This screening covered 15 crystals that contain lead. Their refractive index and maximum zone-centre phonon frequency without LO shift were computed with PBEsol in VASP and are collected in the table.

| crystal | structure | long-wavelength refractive index | max. phonon at Γ, no LO shift (cm⁻¹) |
|---|---|---|---|
| Sr4SnPbO8 | C2/m | 2.083 | 676.00 |
| Ca2PbO4 | I4/mmm | 2.146 | 667.45 |
| Sr2PbO4 | I4/mmm | 2.163 | 632.28 |
| CaSn2PbO6 | P4/mmm | 2.266 | 799.86 |
| PbCl2 | Pnma | 2.283 | 219.72 |
| PbBiClO2 | Cmcm | 2.443 | 526.04 |
| PbZrO3 | R3m | 2.453 | 562.83 |
| PbBr2 | Pnma | 2.509 | 145.23 |
| Si5PbN8 | F-43m | 2.522 | 1008.64 |
| ScTaPb2O6 | Pmm2 | 2.536 | 744.72 |
| HfTiPb2O6 | Pmm2 | 2.565 | 725.20 |
| SrTi2PbO6 | P4mm | 2.611 | 774.06 |
| ZrTiPb2O6 | Imm2 | 2.627 | 797.59 |
| NbAlPb2O6 | Amm2 | 2.638 | 713.54 |
| CaPbO2 | Pmma | 2.687 | 326.05 |

Across the table, the refractive index does not follow the maximum zone-centre phonon frequency without LO shift in any obvious way. The 3 crystals that contain titanium have a mean refractive index of 2.601, compared with 2.394 for the rest.